**Calculated transverse speed of sound, Poisson's ratio and maximum zone-centre phonon frequency without LO shift for crystals that contain cadmium**

In this example, UPET and PET-MAD-S 1.6 were used to calculate the transverse speed of sound, Poisson's ratio and maximum zone-centre phonon frequency without LO shift for 15 crystals that contain cadmium, and the results are collected in the table below.

| crystal | structure | transverse speed of sound (km/s) | Poisson's ratio | max. phonon at Γ, no LO shift (cm⁻¹) |
|---|---|---|---|---|
| BeCdSeS | Pmm2 | 2.57 | 0.30 | 525 |
| Zn3CdSeS3 | Cm | 2.38 | 0.33 | 328 |
| CaMg2CdS4 | Cm | 2.26 | 0.38 | 339 |
| CdZnS2 | Pmc2_1 | 2.23 | 0.35 | 323 |
| SrLi2CdSb2 | Pmc2_1 | 1.95 | 0.22 | 333 |
| Cd2NF | R-3m | 1.89 | 0.37 | 418 |
| CdCu2SiTe4 | Aem2 | 1.75 | 0.34 | 331 |
| Cd5PbTe6 | C2/m | 1.73 | 0.30 | 123 |
| CdSb2 | P2_1/m | 1.64 | 0.29 | 149 |
| Cd8Te3Se3S2 | Pm | 1.59 | 0.36 | 263 |
| Cd2HgSeS2 | Imm2 | 1.56 | 0.38 | 274 |
| CdAg2Au | P-3m1 | 1.39 | 0.38 | 156 |
| NaCd3 | Cu3Au type | 1.37 | 0.34 | 185 |
| TiTl2CdTe4 | I-42m | 1.28 | 0.29 | 266 |
| Cd5Pb3Te8 | Cm | 1.20 | 0.34 | 165 |

Compare SrLi2CdSb2 and CdCu2SiTe4: their maximum zone-centre phonon frequency without LO shift is nearly the same (333 cm⁻¹ and 331 cm⁻¹), but their Poisson's ratio differs clearly (0.22 and 0.34). Comparing maximum zone-centre phonon frequency without LO shift and Poisson's ratio in this table, no clear relation between the two appears.

One caution: a calculation like this cannot show that all of these crystals can be made, and some of them exist only on paper.